Formation energy and mean nearest-neighbour distance of crystals that contain silicon

Calculated values (PET-OMat-S, UPET) of the formation energy and mean nearest-neighbour distance are listed for 11 crystals that contain silicon.

```
crystal              formation energy (eV/atom)  mean nearest-neighbour distance (Å)
Si7C (R-3m)                                0.42                                2.222
Si6GeSn (Cm)                               0.08                                2.420
HfNbSiC (P4/mmm)                          -0.10                                2.447
Cr6AlSiC4 (P-6m2)                         -0.12                                2.071
Cd2Au3Pd2Si3 (P2/m)                       -0.16                                2.593
Co4SiGe (P-6m2)                           -0.22                                2.329
TiCo6SiGe5 (P-6m2)                        -0.35                                2.417
Hf4TiTa3Si8 (Pmm2)                        -0.37                                2.634
VMo2Si5Ge (I4mm)                          -0.40                                2.591
Hf2NiPtSi4 (Pm)                           -0.57                                2.517
Si2GeN4 (I-42d)                           -0.73                                1.769
```

In this table, mean nearest-neighbour distance and formation energy show no clear relation. Of all entries, Si7C has the highest formation energy and Si2GeN4 the lowest: 0.42 eV/atom and -0.73 eV/atom. Mean formation energy: 0.07 eV/atom for the 3 crystals that contain carbon, -0.34 eV/atom for the rest.